Calculations with PET-OMat-S in UPET have given us the density, mean nearest-neighbour distance and formation energy of 11 crystals that contain silver, which are set out in the table below. Unlike the other columns, the mean atomic mass was not calculated but taken from the formula of each crystal. Whether each of these crystals can be prepared is not something the calculations can answer, and a number of them exist only on paper.

| crystal | structure | mean atomic mass (u) | density (g/cm³) | mean nearest-neighbour distance (Å) | formation energy (eV/atom) |
|---|---|---|---|---|---|
| Ni5AgSn2 | Amm2 | 79.84 | 9.56 | 2.6001 | -0.07 |
| CoCu2Ag3 | P4mm | 84.94 | 9.62 | 2.6252 | 0.16 |
| NiAgPCl | R3m | 58.25 | 5.57 | 2.3655 | -0.24 |
| AgRu | WC type | 104.47 | 11.11 | 2.7386 | 0.57 |
| AgAsSe2 | R-3m | 85.18 | 6.48 | 2.7697 | -0.07 |
| AlCoAg | I4mm | 64.59 | 7.67 | 2.5191 | -0.09 |
| Ti2Cu5AgW2 | P4mm | 88.90 | 10.22 | 2.6094 | 0.12 |
| Cu7Ag4AuSn4 | P-43m | 96.76 | 9.65 | 2.7522 | 0.04 |
| Co3Ag | Pmmm | 71.17 | 9.28 | 2.4342 | 0.26 |
| Ti2NbCo4Ag | P2/m | 66.53 | 8.14 | 2.4891 | -0.17 |
| Al2AgAsSe2 | I-4m2 | 65.78 | 4.41 | 2.4922 | -0.55 |

On the whole, crystals with a higher formation energy also tend to have a higher density, although the trend is not without exceptions. The comparison between Co3Ag and Cu7Ag4AuSn4 runs the other way. Although the formation energy of Co3Ag is higher, at 0.26 eV/atom against 0.04 eV/atom, its density is lower, at 9.28 g/cm³ against 9.65 g/cm³.